The table lists the lattice thermal conductivity at 300 K and Grüneisen parameter of 7 crystals of three elements, calculated with PBEsol in Quantum ESPRESSO.

| crystal | lattice thermal conductivity at 300 K (W/(m K)) | Grüneisen parameter at 300 K |
|---|---|---|
| RbTlO2 (R-3m) | 3.92 | 1.662 |
| LiNbO2 (P6_3/mmc) | 21.46 | 1.573 |
| LiBeAs (P4/nmm) | 10.28 | 1.303 |
| LiMgAs (half-Heusler) | 9.64 | 1.187 |
| GaAlN2 (I-42d) | 96.77 | 0.767 |
| AlBP2 (P3m1) | 56.56 | 0.527 |
| Si2N2O (Cmc2_1) | 77.55 | 0.279 |

- On the whole, the Grüneisen parameter fell as the lattice thermal conductivity at 300 K rose, though not in every case.
- This did not hold for LiNbO2 and LiMgAs. LiNbO2 had a higher lattice thermal conductivity at 300 K (21.46 W/(m K), against 9.64 W/(m K) for LiMgAs), and yet its Grüneisen parameter was larger: 1.573 against 1.187.
- The smallest Grüneisen parameter in the table belonged to Si2N2O (0.279), the largest to RbTlO2 (1.662).